**Crystals that contain arsenic, calculated elastic constant C33, density, shear modulus and Debye temperature**

Set: 6 crystals that contain arsenic. Quantities: elastic constant C33, density, shear modulus and Debye temperature. Source: PBE+D3 calculations in SIESTA.

| crystal | C33 (GPa) | density (g/cm³) | shear modulus (GPa) | elastic Debye temperature (K) |
|---|---|---|---|---|
| ZnSnAs2 (I-42d) | 90.81 | 5.391 | 32.07 | 274 |
| Ga3SbAs2 (I-4m2) | 91.32 | 5.189 | 35.78 | 294 |
| AlInAs2 (P-4m2) | 89.30 | 4.625 | 32.25 | 295 |
| AlGaSbAs (P3m1) | 126.72 | 4.581 | 33.95 | 302 |
| ZnGeAs2 (I-42d) | 103.68 | 5.173 | 38.08 | 316 |
| Li4AsH (I4_1/a) | 77.96 | 1.988 | 12.95 | 350 |

A higher shear modulus usually goes with a higher elastic constant C33 in this table. Ga3SbAs2 goes against this. Its shear modulus is higher than that of AlGaSbAs (35.78 GPa against 33.95 GPa). Yet its elastic constant C33 is lower (91.32 GPa against 126.72 GPa). Top of the range in shear modulus: ZnGeAs2, 38.08 GPa. Bottom: Li4AsH, 12.95 GPa.